# Point defects in crystals that contain vanadium: calculated maximum atomic spin moment and gap between filled and empty levels

Calculations with r2SCAN, run in the unnamed code, gave the maximum atomic spin moment and gap between filled and empty levels of 9 point defects in crystals that contain vanadium, which are listed in the table. The calculations started from crystal structures that had been relaxed with PBE.

\begin{tabular}{lrrrr}
\hline
crystal & crystal structure & defect & max. spin moment of an atom (μB) & gap between filled and empty levels (eV) \\
\hline
VCoSi & half-Heusler & Si-on-V antisite, cell of 24 atoms & 0.100 & 0.00 \\
NbVZnCdO7 & P1 & Bi-doped, cell of 44 atoms & 0.390 & 0.00 \\
Sr2ScVO6 & I4/m & Sc-on-Sr antisite, cell of 30 atoms & 0.561 & 0.00 \\
BiVO4 & Pbcn & O vacancy (2-fold site), cell of 47 atoms & 0.711 & 0.40 \\
Sr2VGaO6 & Fm-3m & Cl-doped, cell of 40 atoms & 0.762 & 0.53 \\
V2MoO8 & – & Hf-doped, sheet, cell of 33 atoms & 0.772 & 1.34 \\
V2ZnO6 & C2 & Zn-on-V antisite, cell of 36 atoms & 0.787 & 0.57 \\
TiVP4O14 & P1 & V-on-P antisite (site 2 of 4), cell of 40 atoms & 0.812 & 0.77 \\
V2Mn2O7 & C2/m & O vacancy (2-fold site), cell of 32 atoms & 3.901 & 0.08 \\
\hline
\end{tabular}

On the whole, the gap between filled and empty levels was larger where the maximum atomic spin moment was larger, although the tendency was not strict. Against this tendency, the O vacancy in V2Mn2O7 had a larger maximum atomic spin moment than Hf-doped V2MoO8 (3.901 μB against 0.772 μB) but a gap between filled and empty levels that was smaller (0.08 eV against 1.34 eV). A nearly equal maximum atomic spin moment did not mean a similar gap between filled and empty levels: Hf-doped V2MoO8 (0.772 μB) and the Zn-on-V antisite in V2ZnO6 (0.787 μB) gave a gap between filled and empty levels of 1.34 eV and 0.57 eV, respectively.